Here 9 crystals that contain vanadium are set side by side by their volume per atom and formation energy. Every value was computed with PBE+U using VASP.

| crystal | volume per atom (Å³) | formation energy (eV/atom) |
|---|---|---|
| Sr3VBO7 (P6_3mc) | 15.39 | -3.01 |
| Sr3V2ReO9 (C2) | 12.55 | -2.80 |
| CsBa2V3O10 (P4/mmm) | 14.49 | -2.63 |
| Ca2VOsO6 (P2_1/c) | 11.70 | -2.58 |
| KVW2O9 (Cmmm) | 13.98 | -2.24 |
| V2SnO5 (Cmc2_1) | 11.40 | -2.24 |
| V3Cu3O8 (R-3m) | 10.89 | -1.80 |
| VZnNiO4 (Cmcm) | 11.72 | -1.75 |
| EuV6Ge6 (P6/mmm) | 15.91 | -0.31 |

The volume per atom spans a range from 10.89 Å³ for V3Cu3O8 up to 15.91 Å³ for EuV6Ge6. Comparing the formation energy with the volume per atom reveals no obvious pattern among these crystals.